Maximum shift of a host atom and maximum atomic spin moment of point defects in crystals that contain iron

Below are 8 point defects in crystals that contain iron with their maximum shift of a host atom and maximum atomic spin moment. Each value was calculated in VASP with PBEsol.

\begin{tabular}{lrrrr}
\hline
crystal & crystal structure & defect & max. shift of a host atom (Å) & max. spin moment of an atom (μB) \\
\hline
BeFeNiSi & F-43m & Be-on-Ni antisite, cell of 32 atoms & 0.037 & 0.4 \\
FeCo2NiB4 & Amm2 & N interstitial, cell of 25 atoms & 0.237 & 0.9 \\
Fe3Mo & P6\_3/mmc & Mo vacancy, cell of 23 atoms & 0.092 & 1.2 \\
Zr2Fe & I4/mcm & Fe-on-Zr antisite, cell of 24 atoms & 0.227 & 2.4 \\
Fe6NiPt & P4/mmm & Ni vacancy, cell of 31 atoms & 0.086 & 2.7 \\
FeCo2Ge & Heusler & Fe-on-Co antisite, cell of 32 atoms & 0.017 & 2.8 \\
GeFe2O4 & spinel & O vacancy, cell of 27 atoms & 0.305 & 3.6 \\
Fe2Se3O9 & P6\_3/m & O interstitial, cell of 29 atoms & 0.149 & 3.9 \\
\hline
\end{tabular}

In this table, the maximum atomic spin moment says little about the maximum shift of a host atom. The largest maximum shift of a host atom belongs to the O vacancy in GeFe2O4 (0.305 Å). The smallest maximum shift of a host atom belongs to the Fe-on-Co antisite in FeCo2Ge (0.017 Å).